Below are 9 crystals that contain indium. The columns give their band gaps. These values come from PBE calculations in FLEUR MaX-R8.1. The structures used here come from a relaxation with LDA. The column for mean atomic mass needs no calculation. It follows directly from the formula.

| crystal | structure | mean atomic mass (u) | band gap (eV) |
|---|---|---|---|
| In2AsP | P3m1 | 83.88 | 0.281 |
| In2AsP | Pmn2_1 | 83.88 | 0.256 |
| InCuO2 | P6_3/mmc | 52.59 | 0.513 |
| InAlN2 | R3m | 42.45 | 0.955 |
| InCoCu | P3m1 | 79.10 | 0.000 |
| Hf2InAg | P4mm | 144.92 | 0.000 |
| GaInSbAs | P3m1 | 95.31 | 0.000 |
| Ga2InSb2As | I-4m2 | 95.45 | 0.000 |
| GaIn3SbP3 | R3m | 78.61 | 0.198 |

Crystals with a larger band gap mostly have a lower mean atomic mass. This is a tendency, not a strict rule. In2AsP (P3m1) and GaIn3SbP3 go against this tendency. In2AsP (P3m1) has the larger band gap, 0.281 eV against 0.198 eV. Yet its mean atomic mass is higher, 83.88 u against 78.61 u. Measured band gaps are usually larger than those from PBE. Some of these crystals exist only on paper. Whether all of them can be made is not shown by such calculations.